### A table of electron affinity and surface energy for films that contain silicon

The table below lists the electron affinity and surface energy of 12 films that contain silicon, all calculated with r2SCAN in the unnamed code.

<table>
<tr><th>crystal</th><th>crystal structure</th><th>film</th><th>electron affinity (eV)</th><th>surface energy (J/m²)</th></tr>
<tr><td>MgGa2SiN4(100)</td><td>I-42m</td><td>6.8 Å</td><td>5.889</td><td>3.52</td></tr>
<tr><td>SiGeO4(100)</td><td>C2/m</td><td>8.7 Å</td><td>5.590</td><td>1.93</td></tr>
<tr><td>SnSiO4(110)</td><td>C222_1</td><td>15.3 Å</td><td>5.399</td><td>0.61</td></tr>
<tr><td>WSiO4(110)</td><td>I4_1md</td><td>4.3 Å</td><td>5.075</td><td>0.96</td></tr>
<tr><td>CuSiAsS(11-20)</td><td>R3m</td><td>9.4 Å</td><td>4.813</td><td>0.64</td></tr>
<tr><td>CdSiP2(110)</td><td>I-42d</td><td>14.0 Å</td><td>4.322</td><td>0.81</td></tr>
<tr><td>Si9Pb(11-20)</td><td>R3m</td><td>5.9 Å</td><td>3.921</td><td>1.14</td></tr>
<tr><td>HfSiO4(10-10)</td><td>P6_3mc</td><td>5.1 Å</td><td>2.697</td><td>0.47</td></tr>
<tr><td>Mg4SiGe(101)</td><td>P4/mmm</td><td>3.6 Å</td><td>2.542</td><td>0.70</td></tr>
<tr><td>SiO2(101)</td><td>P4_12_12</td><td>4.1 Å</td><td>2.256</td><td>0.61</td></tr>
<tr><td>KAgSiO3(001)</td><td>C2/c</td><td>5.0 Å</td><td>1.538</td><td>0.09</td></tr>
<tr><td>Cs2SiF6(110)</td><td>Fm-3m</td><td>12.5 Å</td><td>0.715</td><td>0.19</td></tr>
</table>

A higher surface energy and a larger electron affinity tend to go together in these crystals, even if not every crystal fits the pattern. Si9Pb(11-20) and SnSiO4(110) are an example that does not fit. Although the surface energy of Si9Pb(11-20) is higher (1.14 J/m², versus 0.61 J/m² for SnSiO4(110)), its electron affinity is smaller (3.921 eV, versus 5.399 eV). The surface energy ranges from 0.09 J/m² for KAgSiO3(001) up to 3.52 J/m² for MgGa2SiN4(100).